# Electron affinity and ionisation energy across films that contain germanium

The table holds calculated electron affinity and ionisation energy for 11 films that contain germanium. All runs used rSCAN in GPAW. Structures had been relaxed with PBEsol prior to these runs.

```
crystal	crystal structure	film	electron affinity (eV)	ionisation energy (eV)
Ge4Br(111)	–	13 Å, H-capped, Br at the surface	5.23	5.7
BeGeAs2(11-20)	P3m1	9.5 Å	4.75	5.4
GeS2(110)	I-42d	9.8 Å	4.70	7.0
Mg4Be2Ge3(111)	–	11 Å, Be at the surface	4.54	5.1
GeTe(11-20)	R3m	10.4 Å	4.24	4.9
Ge4H(111)	–	13 Å, H-capped, H at the surface	3.98	4.6
Si2Ge(11-20)	P3m1	5.9 Å, H-capped	3.22	5.0
Ge3Sn(11-20)	P3m1	6.2 Å, H-capped	3.17	5.2
SiGe(110)	zinc blende	3.9 Å, H-capped	2.77	5.2
Mg2Ge(111)	–	11 Å, Mg at the surface	2.68	3.5
Ca2Mg4Ge3(111)	–	11 Å, Ca at the surface	2.14	2.2
```

The ionisation energy and the electron affinity tend to rise together in this table. SiGe(110) and GeTe(11-20) do not fit the tendency. With 5.2 eV against 4.9 eV, SiGe(110) has the higher ionisation energy, while its electron affinity of 2.77 eV is smaller than the 4.24 eV of GeTe(11-20). Mg4Be2Ge3(111) and Ge3Sn(11-20) share almost the same ionisation energy, at 5.1 eV and 5.2 eV, but their electron affinity differs, 4.54 eV for Mg4Be2Ge3(111) and 3.17 eV for Ge3Sn(11-20).